The table brings together 10 crystals of space group I-4 that contain arsenic and their band gap, mean nearest-neighbour distance and lattice parameter c, every figure the result of a calculation with HSE06, run in the unnamed plane-wave code.

| crystal | band gap (eV) | mean nearest-neighbour distance (Å) | c (Å) |
|---|---|---|---|
| ZnCdSi2As4 | 1.66 | 2.41 | 10.976 |
| Ag2AsPN4 | 2.72 | 1.85 | 7.713 |
| Mg2SiGeAs4 | 1.85 | 2.43 | 10.899 |
| MgBePb2As4 | 0.38 | 2.43 | 12.034 |
| MgBeSi2As4 | 1.78 | 2.35 | 10.883 |
| Zn2GeSnAs4 | 0.83 | 2.48 | 11.512 |
| MgZnGe2As4 | 1.13 | 2.46 | 11.227 |
| ZnAlGaSiAs4 | 1.93 | 2.40 | 11.146 |
| BeCdSi2As4 | 1.80 | 2.36 | 10.926 |
| MgBeGe2As4 | 1.27 | 2.37 | 11.179 |

No crystal in the table has a band gap above that of Ag2AsPN4, which comes to 2.72 eV, and none falls below that of MgBePb2As4, at 0.38 eV. As a loose trend, the lattice parameter c is smaller in those crystals whose band gap is larger. The comparison of ZnAlGaSiAs4 with MgBeSi2As4 goes against the trend. With 1.93 eV to 1.78 eV, ZnAlGaSiAs4 has the larger band gap, but with 11.146 Å to 10.883 Å, its lattice parameter c is the larger of the two.